Using PBE as implemented in the unnamed plane-wave code, we obtain the maximum shift of a host atom, outward shift of the neighbours and gap between filled and empty levels of 10 point defects in crystals that contain thallium, shown in the table.

| crystal | crystal structure | defect | max. shift of a host atom (Å) | mean outward shift of neighbours (Å) | gap between filled and empty levels (eV) |
|---|---|---|---|---|---|
| RbTl5BrCl5 | Pmmm | Br-on-Cl antisite (site 1 of 3), cell of 24 atoms | 0.1 | 0.1 | 2.58 |
| La3Mg3Ga2Tl | P3 | Ga-on-Mg antisite, cell of 27 atoms | 0.1 | 0.0 | 0.00 |
| TlBr | rock salt | Tl vacancy, cell of 31 atoms | 0.1 | 0.1 | 0.00 |
| TlI | I4/mmm | Tl vacancy, +1% biaxial strain in the (001) plane, cell of 31 atoms | 0.1 | 0.1 | 0.00 |
| Tl3AsSe3 | R3m | As-on-Tl antisite, cell of 28 atoms | 0.4 | 0.0 | 0.17 |
| CsTlSnF6 | P3m1 | F vacancy (1-fold site), cell of 26 atoms | 0.8 | −0.3 | 0.75 |
| TlGeI3 | Cmcm | Ge vacancy, cell of 29 atoms | 1.0 | 0.2 | 0.75 |
| InTlP2S7 | C2 | S vacancy (site 2 of 4), cell of 32 atoms | 1.1 | −0.3 | 1.63 |
| Cs2Tl2Cl3F3 | R3m | Cl vacancy, cell of 29 atoms | 1.2 | −0.1 | 0.11 |
| Tl3AsSe2S | Cm | As vacancy, cell of 27 atoms | 1.9 | −0.7 | 0.00 |

We find no clear connection between the gap between filled and empty levels and the maximum shift of a host atom of these crystals.